This table reports calculated volume per atom, band gap and effective hole mass for 8 crystals that contain indium. The calculations were made with PBEsol+D3(BJ) in SIESTA.

| crystal | structure | volume per atom (Å³) | band gap (eV) | hole mass (mₑ) |
|---|---|---|---|---|
| Ga3InO6 | Cm | 11.38 | 1.69 | 2.60 |
| Ga2InN3 | Cm | 12.64 | 0.88 | 0.29 |
| InBSbP | R3m | 21.26 | 0.48 | 0.18 |
| AlGaInP3 | Cm | 21.66 | 1.42 | 0.26 |
| Cs2InBiF6 | Fm-3m | 21.75 | 1.58 | 0.27 |
| AlIn2As2P | Imm2 | 25.10 | 0.68 | 0.12 |
| In2SeS | P-3m1 | 26.33 | 0.58 | 0.17 |
| In4TeSe2S | Pm | 29.08 | 0.36 | 0.14 |

Crystals with a larger effective hole mass mostly have a larger band gap as well. InBSbP does not fit this tendency: its effective hole mass is larger than that of AlIn2As2P (0.18 mₑ against 0.12 mₑ), yet its band gap is smaller (0.48 eV against 0.68 eV). Averaged over the 3 crystals that contain gallium, the band gap is 1.33 eV. For the rest of the table, the mean is 0.74 eV. Ga3InO6 has the largest band gap in the table, at 1.69 eV, while In4TeSe2S has the smallest, at 0.36 eV.

As is usual for PBEsol+D3(BJ), the calculated band gaps are likely somewhat smaller than measured ones.